Summary of computed volume per atom and density of states near the Fermi level for crystals that contain copper

The table lists the volume per atom and density of states near the Fermi level of 12 crystals that contain copper, calculated with BEEF-vdW in VASP 6.6.1.

| crystal | structure | volume per atom (Å³) | DOS within 0.2 eV of the Fermi level (states/eV per atom) |
|---|---|---|---|
| Al4CoCu | C2/m | 13.8 | 0.331 |
| Ti3Cu4 | I4/mmm | 14.2 | 0.508 |
| Al4CuRu | C2/m | 14.3 | 0.229 |
| Cu3AsS4 | P-43m | 19.3 | 0.411 |
| TiCu2 | P6/mmm | 13.6 | 0.811 |
| TiCu2 | Cmcm | 13.7 | 0.623 |
| TaCu2 | P6/mmm | 14.1 | 0.356 |
| AlCu2 | Cmcm | 13.0 | 0.293 |
| Cu2Pt | Cmcm | 13.6 | 0.295 |
| Cu2W | P6/mmm | 13.4 | 0.992 |
| CuPtMo6 | Pm-3 | 15.4 | 0.912 |
| CuPt2 | I4/mmm | 14.8 | 1.256 |

The largest volume per atom in the set belonged to Cu3AsS4, at 19.3 Å³, while AlCu2 had the smallest volume per atom, at 13.0 Å³. In this set of crystals, the volume per atom varied without any apparent dependence on the density of states near the Fermi level.